## Exercise: maximum atomic spin moment and change in volume per atom for a set of point defects in crystals that contain iron

Using VASP with PBEsol, the maximum atomic spin moment and change in volume per atom were calculated for each of 11 point defects in crystals that contain iron, and the table records the results.

| crystal | crystal structure | defect | max. spin moment of an atom (μB) | change in volume (%) |
|---|---|---|---|---|
| Fe3O4 | Fd-3m | Zn-doped, cell of 28 atoms | 3.6 | 1.377 |
| NbFeO4 | I-4m2 | Ni-doped, cell of 36 atoms | 3.6 | -0.859 |
| GeFe2O4 | spinel | In-doped, cell of 28 atoms | 3.6 | 3.104 |
| Mn2Fe3Ni7 | Fmmm | 14.3% Ag | 3.1 | 6.166 |
| Fe2Co3Ag3 | P4mm | 12.5% Ni | 2.9 | -0.221 |
| Fe2PdPt | Cmmm | 25% Au | 2.9 | 1.087 |
| Fe3Sn | Fm-3m | Pb-doped, cell of 32 atoms | 2.6 | 0.742 |
| Mn3Fe4 | R-3m | 6.25% Co | 2.0 | 0.111 |
| Fe2NiB3 | Cmcm | 12.5% Mn | 1.4 | 0.349 |
| Fe2CoNi3B6 | Amm2 | Cu-doped, cell of 24 atoms | 1.1 | 0.791 |
| TiFe2Sn | Heusler | 25% Nb | 0.2 | 1.404 |

Sorting the crystals by maximum atomic spin moment left their change in volume per atom values in no recognisable order. At one end of the range stood Mn2Fe3Ni7 with 14.3% Ag, with a change in volume per atom of 6.166 %, the largest change in volume per atom in the table. At the other end stood Ni-doped NbFeO4, with -0.859 %.